### Computed minimum optical phonon frequency, maximum zone-centre phonon frequency without LO shift and mean nearest-neighbour distance for crystals that contain germanium

For 11 crystals that contain germanium, the minimum optical phonon frequency, maximum zone-centre phonon frequency without LO shift and mean nearest-neighbour distance were calculated with PET-MAD-S 1.6 using UPET 0.3.1 and are given below.

```
crystal,min. optical phonon at Γ (cm⁻¹),"max. phonon at Γ, no LO shift (cm⁻¹)",mean nearest-neighbour distance (Å)
ZrSi4GeN8 (R3m),114,941,1.8627
Si12Ge3Sn (Cm),68,494,2.3758
KAgGeS3 (P2_1),27,419,2.4086
WMoSi2Ge2 (Amm2),155,364,2.6162
TiRuGe (P4/nmm),146,334,2.5799
PtGe (NiAs type),66,206,2.5932
HgGeBi2 (P3m1),25,196,2.7940
La3Ge7 (Cmmm),-92,189,2.9373
Ge2BiSbTe5 (Cm),-89,165,2.8317
Ga2GeTe4 (R-3m),-36,161,2.8030
GeTe (R3m),112,147,2.8266
```

In most cases, the mean nearest-neighbour distance is smaller where the maximum zone-centre phonon frequency without LO shift is higher. The trend does not hold for La3Ge7 and Ga2GeTe4. Although the maximum zone-centre phonon frequency without LO shift of La3Ge7 is higher (189 cm⁻¹ versus 161 cm⁻¹), its mean nearest-neighbour distance, 2.9373 Å, is larger than that of Ga2GeTe4, 2.8030 Å. With 2.9373 Å, La3Ge7 shows the largest mean nearest-neighbour distance. ZrSi4GeN8 shows the smallest, with 1.8627 Å. In the table of phonon frequencies, a negative value represents an imaginary frequency. Such a mode shows that the structure is unstable in the given form.